We use FLEUR with LDA (VWN) to calculate the minimum direct gaps of 13 crystals that contain nitrogen. The table shows the results. The crystal structures come from an earlier relaxation with PBE. The column for mean atomic mass needs no calculation, since the formula alone determines it.

\begin{tabular}{lrrr}
\hline
crystal & structure & mean atomic mass (u) & minimum direct gap (eV) \\
\hline
Sr2TaInN4 & C2/m & 65.88 & 1.03 \\
AlGaInN3 & Imm2 & 42.26 & 0.95 \\
B2PN & R3m & 16.65 & 1.44 \\
ZnSiN2 & R3m & 30.37 & 0.69 \\
ScAlN2 & Pmmn & 24.99 & 0.83 \\
Al3GaP2N2 & Pm & 30.08 & 0.68 \\
Y3GaN4 & P3m1 & 49.06 & 1.23 \\
ScGa3N4 & P-6m2 & 38.77 & 0.82 \\
Sc4AlInN6 & Cmmm & 33.81 & 0.41 \\
Sc2AlIn3N6 & Cm & 45.45 & 1.26 \\
YSc3Al2N6 & C2 & 30.15 & 1.28 \\
ZrRuN2 & R-3m & 55.08 & 0.63 \\
ScN & P6\_3/mmc & 29.48 & 1.04 \\
\hline
\end{tabular}

- Sorting the crystals by minimum direct gap does not bring the mean atomic mass into any clear order.
- The minimum direct gap ranges from 0.41 eV for Sc4AlInN6 up to 1.44 eV for B2PN.
- With a minimum direct gap of 1.03 eV for Sr2TaInN4 and 1.04 eV for ScN, the two crystals are almost equal in this respect, yet the mean atomic mass is 65.88 u for Sr2TaInN4 and 29.48 u for ScN.